The table below lists the effective hole mass, band gap and effective electron mass of 6 sheets that contain selenium, calculated with PBEsol in GPAW 26.7.0. The geometries used here come from an earlier relaxation with r2SCAN+D3(BJ).

| crystal | form | hole mass (mₑ) | band gap (eV) | electron mass (mₑ) |
|---|---|---|---|---|
| MoSe2 | 3 layers | 1.0 | 1.029 | 0.6 |
| BiSbTeSe2 | single layer | 0.5 | 0.830 | 0.1 |
| GaInTeSe | 3 layers | 1.8 | 0.656 | 0.1 |
| Mo4Se7S | single layer | 0.6 | 1.467 | 0.5 |
| MoTeSe | 2 layers | 0.7 | 1.110 | 0.6 |
| Hf3SeS5 | 3 layers | 0.2 | 0.976 | 0.4 |

Crystals with a larger effective electron mass tend to have a larger band gap as well. An exception: MoSe2 has a larger effective electron mass than Mo4Se7S (0.6 mₑ and 0.5 mₑ), but the band gap of MoSe2, 1.029 eV, is smaller than that of Mo4Se7S, 1.467 eV. Of the crystals in the table, 3 contain molybdenum. Their mean band gap is 1.202 eV, against 0.821 eV for the others.